The formation energy, mean nearest-neighbour distance and density of 20 crystals that contain bismuth are collected here. Each value is the result of a calculation with PBE+D3(BJ) in VASP.

| crystal | formation energy (eV/atom) | mean nearest-neighbour distance (Å) | density (g/cm³) |
|---|---|---|---|
| In2AuBi2 (I4mm) | 0.000 | 3.16 | 10.85 |
| Mg2BiSbN4 (I-4m2) | −0.060 | 2.28 | 7.32 |
| Nb2Bi4Te5Se (P3m1) | −0.093 | 2.96 | 8.96 |
| TaBiTe4 (P-6m2) | −0.093 | 2.97 | 8.79 |
| LuIn2Bi2As (P-6m2) | −0.141 | 2.78 | 6.89 |
| BiSb2Te3 (P3m1) | −0.145 | 3.05 | 7.23 |
| Bi2Sb4Te6Se3 (C2/m) | −0.228 | 2.99 | 6.95 |
| Bi4Sb4Te5SeS6 (Pm) | −0.248 | 2.83 | 6.63 |
| BiSbTeSe2 (C2/m) | −0.254 | 2.89 | 7.07 |
| Bi4AsTe4Cl (C2/m) | −0.254 | 3.04 | 7.69 |
| BiSb3Te2Se4 (R3m) | −0.265 | 2.93 | 6.70 |
| Bi2Te2Se (R-3m) | −0.305 | 3.06 | 7.88 |
| VBiAs2Br2 (Pmm2) | −0.312 | 2.59 | 5.93 |
| BiSbS2I2 (Pmc2_1) | −0.589 | 2.77 | 6.12 |
| Bi2S2ICl (Pmn2_1) | −0.706 | 2.77 | 6.48 |
| NaBiS2 (P4/mmm) | −0.803 | 2.75 | 5.50 |
| BiSbBr6 (C2) | −0.903 | 2.83 | 4.84 |
| LiBiBr4 (R-3m) | −0.933 | 2.88 | 5.40 |
| NbBiBr8 (C2/m) | −0.960 | 2.60 | 4.86 |
| Nb2PbBi2O9 (I4/mmm) | −2.035 | 2.11 | 8.34 |

The density mostly follows the formation energy. A higher formation energy usually comes with a higher density. Not every crystal fits. Bi4Sb4Te5SeS6 has the higher formation energy (−0.248 eV/atom, against −2.035 eV/atom for Nb2PbBi2O9) but the lower density (6.63 g/cm³, against 8.34 g/cm³). Crystals that contain bromine, 4 in all, average 5.26 g/cm³ in density, against 7.46 g/cm³ for the rest.